Computed shear modulus, Debye temperature and volume per atom for crystals of space group P4mm

We calculated the shear modulus, Debye temperature and volume per atom of 10 crystals of space group P4mm. The method was EAM, and the runs were done in LAMMPS 22 Jul 2025.

| crystal | shear modulus (GPa) | elastic Debye temperature (K) | volume per atom (Å³) |
|---|---|---|---|
| Ti4CoNiCu2 | 36 | 328.98 | 14.53 |
| Fe2CoNi | 46 | 349.24 | 11.37 |
| Co2NiAg | 46 | 320.79 | 12.85 |
| CoNiCuPt | 57 | 304.59 | 11.96 |
| FeNi4Pd2Pt | 57 | 318.80 | 12.34 |
| FeCo2Ni | 58 | 388.09 | 11.19 |
| Ni3PdPt4 | 63 | 275.64 | 13.28 |
| CoNiCu2 | 64 | 396.26 | 11.44 |
| FeCo2Ni3 | 67 | 414.89 | 11.09 |
| Ta5Co11 | 78 | 356.15 | 12.67 |

FeCo2Ni3 has the highest Debye temperature here, 414.89 K. Ni3PdPt4 has the lowest, 275.64 K. The Debye temperature and the volume per atom tend to go opposite ways. A higher Debye temperature usually comes with a smaller volume per atom. There can be exceptions. Compare Ti4CoNiCu2 with CoNiCuPt. The Debye temperature is 328.98 K for Ti4CoNiCu2 and 304.59 K for CoNiCuPt. The volume per atom is 14.53 Å³ for Ti4CoNiCu2 and 11.96 Å³ for CoNiCuPt. So here the trend breaks, since the volume per atom of Ti4CoNiCu2 is larger. Group the crystals. The 3 that contain platinum have a mean Debye temperature of 299.68 K. The remaining ones have a mean of 364.91 K.